Below are 6 point defects in crystals that contain bismuth with their maximum gap near the Fermi level, change in volume per atom and distance to the site's neighbours. We computed them with PBE, using SIESTA.

\begin{tabular}{lrrrrr}
\hline
crystal & crystal structure & defect & max. gap near the Fermi level (eV) & change in volume (\%) & mean distance to neighbours (Å) \\
\hline
Li2NbBiO6 & R-3 & 8.33\% P & 0.31 & 17.31 & 2.012 \\
NaLaMg4Bi4 & P2/m & 6.25\% Te & 0.55 & 0.01 & 3.198 \\
AuBiO3 & Ama2 & 8.33\% N & 0.64 & -0.06 & 2.006 \\
SrMg2Bi2 & P-3m1 & 16.7\% Sn & 0.46 & -0.66 & 2.915 \\
SiBi12O20 & I23 & N-doped, cell of 33 atoms & 1.37 & 1.19 & 2.331 \\
BaMg2Bi2 & P-3m1 & 8.33\% Sn & 0.44 & -0.32 & 2.926 \\
\hline
\end{tabular}

In this set, the maximum gap near the Fermi level does not follow the distance to the site's neighbours in any clear way. The largest maximum gap near the Fermi level is found for N-doped SiBi12O20 (1.37 eV), the smallest maximum gap near the Fermi level for Li2NbBiO6 with 8.33% P (0.31 eV).